Crystals of space group P2_13: band gap, density and mean nearest-neighbour distance

Each row gives one of 9 crystals of space group P2_13, with the band gap, density and mean nearest-neighbour distance calculated with SCAN in VASP 6.6.1.

```
crystal  band gap (eV)  density (g/cm³)  mean nearest-neighbour distance (Å)
HfSO               3.3             8.37                                2.220
AlNi               0.0             6.02                                2.399
PtSi               0.0            12.72                                2.424
SnSO               0.5             5.90                                2.288
RuSi               0.3             8.40                                2.380
RhGe               0.0             9.90                                2.373
ZrSO               2.9             4.95                                2.252
CoSi               0.0             6.95                                2.297
NiSi               0.0             6.55                                2.344
```

Where the band gap is larger, the mean nearest-neighbour distance is usually smaller. One exception is RuSi. It has a larger band gap than CoSi, 0.3 eV against 0.0 eV, but a larger mean nearest-neighbour distance, 2.380 Å against 2.297 Å.